## Worked example: the density, lattice parameter c and shear modulus of crystals of space group Cc that contain sulfur

In this example we consider 6 crystals of space group Cc that contain sulfur. For each of them the density, lattice parameter c and shear modulus were calculated at the SevenNet-0 level using SevenNet, and the results are collected in the following table.

```
crystal,density (g/cm³),c (Å),shear modulus (GPa)
AlCuSeS,4.11,6.60,26
GaCdCuS3,4.44,6.81,22
InCuSeS,5.12,7.01,17
Al2TeSeS,3.44,7.32,14
AlGaTeSeS,3.89,7.41,13
Li2GeS3,2.41,6.50,12
```

The table suggests a connection between shear modulus and density. Crystals with a higher shear modulus usually show a higher density as well. The tendency does not hold for every pair. Compare AlCuSeS and InCuSeS: AlCuSeS has the higher shear modulus (26 GPa against 17 GPa), while its density is lower (4.11 g/cm³ against 5.12 g/cm³).